Table of volume per atom, density and lattice parameter c, crystals of space group Immm that contain oxygen

Below are the volume per atom, density and lattice parameter c of 8 crystals of space group Immm that contain oxygen, each obtained from an HSE06 calculation in VASP.

| crystal | volume per atom (Å³) | density (g/cm³) | c (Å) |
|---|---|---|---|
| GaO | 13.5 | 5.259 | 8.27 |
| HfPb3O8 | 13.5 | 9.540 | 6.96 |
| Hf3PbO8 | 12.7 | 9.464 | 6.88 |
| Zr3SnO8 | 12.6 | 5.706 | 6.86 |
| AlO | 12.5 | 2.844 | 8.29 |
| ZrSn3O8 | 12.3 | 6.491 | 6.79 |
| TiSn3O8 | 11.6 | 6.333 | 6.67 |
| Ti3SnO8 | 10.8 | 5.021 | 6.55 |

Averaged over the 4 crystals that contain tin, the volume per atom is 11.8 Å³. Averaged over the others, it is 13.1 Å³. Where the lattice parameter c is larger, the volume per atom is usually larger too. One case against the trend: for AlO the lattice parameter c is 8.29 Å and the volume per atom is 12.5 Å³, for HfPb3O8 the lattice parameter c is 6.96 Å and the volume per atom is 13.5 Å³. The larger lattice parameter c here comes with the smaller volume per atom.